For 14 crystals that contain oxygen, the band gap and formation energy listed here come from calculations with r2SCAN, carried out in GPAW.

```
crystal              band gap (eV)  formation energy (eV/atom)
BaSr2Pb3O9 (P4/mmm)            0.0                     -1.8550
HfIn2Cu2SnO8 (Imm2)            0.0                     -1.7013
V4WMoO16 (C2)                  1.2                     -2.3130
AlFeO3 (R3c)                   1.2                     -2.3861
NaLuCo4O8 (F-43m)              1.8                     -1.7688
Hf2TiO6 (P-3m1)                2.2                     -3.4747
HfTiO4 (Pmmm)                  2.3                     -3.4737
HfTi2Pb3O9 (Pm)                2.4                     -2.5908
Ti2SnPb3O9 (Pmm2)              2.5                     -2.2039
MgTi2O5 (Cmcm)                 3.2                     -3.2567
ZrHfTiGeO8 (P222)              3.3                     -3.1541
La2LuTaO7 (Cmmm)               3.5                     -3.5247
Sc3TaO7 (C222_1)               4.0                     -3.5647
LaY5Al2O12 (Cm)                5.0                     -3.7175
```

As a rule, crystals with a higher formation energy here have a smaller band gap, though the pattern is not without exceptions. The comparison between Ti2SnPb3O9 and Hf2TiO6 breaks the pattern. The formation energy is -2.2039 eV/atom for Ti2SnPb3O9 and -3.4747 eV/atom for Hf2TiO6, but the band gap of Ti2SnPb3O9, 2.5 eV, is larger than the 2.2 eV found for Hf2TiO6.